Given below are shear modulus, Debye temperature, bulk modulus and density of 15 crystals of space group Cmmm, as calculated with MACE-MPA-0+D3(BJ) using MACE.

```
crystal     shear modulus (GPa)  elastic Debye temperature (K)  bulk modulus (GPa)  density (g/cm³)
Sc3AlN4                   162.4                          924.1               237.3              4.3
Sc3GaN4                   137.2                          781.4               219.1              5.0
Sc3InN4                   144.5                          746.3               208.4              5.5
SiGeSn2O8                 119.7                          667.5               217.9              6.2
SiGe2PbO8                 114.0                          620.5               201.3              6.9
Ba2CaTi3O9                100.3                          618.2               182.9              5.4
Zr3GeO8                    84.9                          574.4               189.6              5.4
KLiTa2O6                  102.2                          553.0               136.2              6.7
TaPO4                      85.0                          513.9               167.6              7.7
LiTa2AgO6                  92.4                          493.6               166.1              8.0
Ba2SrSn3O9                 86.4                          488.6               141.8              6.8
Ba3ZrSn2O9                 86.0                          484.5               142.6              6.7
Ba3ZrHf2O9                 96.9                          483.6               162.2              7.5
TaSbO4                     50.2                          365.1               157.6              7.3
K2PtI2Br2                   7.5                          129.0                11.3              4.5
```

At 162.4 GPa, the shear modulus of Sc3AlN4 is the highest in the table. The lowest is that of K2PtI2Br2, at 7.5 GPa. A tendency is seen: as the shear modulus rises, the Debye temperature mostly rises with it. The trend is not followed by Ba3ZrHf2O9 and Zr3GeO8. The shear modulus of Ba3ZrHf2O9 is higher (96.9 GPa, against 84.9 GPa for Zr3GeO8), while the Debye temperature of Ba3ZrHf2O9, at 483.6 K, is lower than the 574.4 K of Zr3GeO8. The 3 crystals that contain nitrogen have a mean shear modulus of 148.0 GPa, the others a mean of 85.5 GPa.